## Table of crystals that contain magnesium with band gap and effective hole mass

Below are 8 crystals that contain magnesium with their band gap and effective hole mass. All values are calculated: PBE, run in SIESTA 5.4.2. I relaxed all crystal structures with PBEsol before these calculations.

```
crystal              band gap (eV)  hole mass (mₑ)
MgRh2O4 (spinel)              1.14             2.7
MgTa2O6 (P4_2/mnm)            2.85             1.9
MgCd4Te5 (I-4m2)              1.16             0.2
Mg3As2 (Pn-3m)                0.63             0.5
MgAl2Se2S2 (I4_1md)           1.93             0.5
Mg2Zn3SeS4 (R3m)              2.06             0.4
MgCr4CdSe8 (F-43m)            0.71             1.6
MgCd3S4 (R3m)                 1.62             0.4
```

The effective hole mass does not track the band gap here, as far as I can see. Whether each of these crystals can be made is open. Calculations of this kind do not answer it, and some crystals are purely theoretical.